Results for crystals that contain strontium: band gaps

Values of band gaps for 17 crystals that contain strontium are given below. They were calculated with VASP at the SCAN level. Before these calculations, all structures had been relaxed with PBEsol. The atomic mass column is taken from the formula. It was not calculated.

| crystal | mean atomic mass (u) | band gap (eV) |
|---|---|---|
| SrAlGeH (P3m1) | 47.1 | 0.82 |
| BaSrPt2AsP (P3m1) | 120.2 | 0.00 |
| SrLi2TaNbSe7 (Cmmm) | 77.3 | 0.00 |
| BaSrMo2O6 (P4/mmm) | 51.3 | 0.00 |
| SrCoNO2 (P4/mmm) | 38.5 | 0.00 |
| Sr4CdHgGe2 (R-3m) | 101.1 | 0.00 |
| SrZrCO (P3m1) | 51.7 | 1.84 |
| SrHgTe2 (R-3m) | 135.9 | 0.21 |
| SrCl2 (fluorite) | 52.8 | 5.95 |
| SrHfO3 (R3m) | 62.8 | 4.32 |
| Sr2HfTiO6 (I4/m) | 49.8 | 3.21 |
| SrHfFe4Ge4 (C2/m) | 78.0 | 0.00 |
| SrCaTiPbO6 (I-4) | 47.9 | 2.07 |
| SrBr2 (fluorite) | 82.5 | 4.91 |
| SrHfO3 (Pnma) | 62.8 | 4.75 |
| Sr2Si (Pnma) | 67.8 | 0.57 |
| SrZrFe4Ge4 (C2/m) | 69.3 | 0.00 |

Knowing the mean atomic mass of a crystal here says little about its band gap. Mean band gap: 0.20 eV for the 4 crystals that contain germanium, 2.14 eV for the rest.